Crystals of two elements: volume per atom, density and formation energy

I ran LDA calculations in VASP 6.6.1 for 18 crystals of two elements. The table gives their volume per atom, density and formation energy. Unlike the other columns, the mean atomic mass is fixed by the formula.

```
crystal     structure  volume per atom (Å³)  mean atomic mass (u)  density (g/cm³)  formation energy (eV/atom)
Si3Sb4         P6_3/m                31.027                    82             4.37                      0.4131
SnTe        rock salt                30.491                   123             6.71                     -0.2802
In3Sb      Cu3Au type                25.461                   117             7.60                      0.0345
Na2Se    antifluorite                24.413                    42             2.83                     -1.0744
InSe        rock salt                23.819                    97             6.75                     -0.4507
Li2Y      cubic Laves                21.764                    34             2.61                      0.1198
MgAl2       CdI2 type                17.716                    26             2.45                      0.0169
LiAg7           Fm-3m                15.763                    95            10.03                     -0.0748
HfZn3      Cu3Au type                15.180                    94            10.25                     -0.2141
AlMo          WC type                14.967                    61             6.82                     -0.0784
CoMo2        fluorite                14.897                    84             9.32                      0.6115
SiO2            I-42d                14.835                    20             2.24                     -3.1385
NbCo          WC type                13.694                    76             9.21                      0.1643
Fe4P            Pm-3m                12.780                    51             6.61                      0.4983
CoRu2            C2/c                12.035                    87            12.01                      0.0327
ZnCu             R-3m                11.943                    64             8.96                     -0.0657
Mn3Ge      Cu3Au type                11.274                    59             8.74                      0.0158
Be5Co           F-43m                 7.675                    17             3.75                     -0.2141
```

Crystals with a higher density mostly have a higher mean atomic mass as well. It is a tendency, not a strict rule. Compare CoMo2 with SnTe. CoMo2 has the higher density of the two, 9.32 g/cm³ against 6.71 g/cm³. Its mean atomic mass is still lower, 84 u against 123 u. SnTe has the heavier atoms on average. It still comes out less dense than CoMo2. That is because its atoms take up more room: 30.491 Å³ for SnTe, 14.897 Å³ for CoMo2. With density being mean atomic mass over volume per atom, the volume difference carries it. Similar density doesn't mean similar mean atomic mass here. SnTe and AlMo have 6.71 g/cm³ and 6.82 g/cm³ for the first, and 123 u and 61 u for the second. The highest density belongs to CoRu2, with 12.01 g/cm³. The lowest belongs to SiO2, with 2.24 g/cm³.

The volumes here are from LDA, which usually gives them slightly smaller than measured. The densities will be slightly high.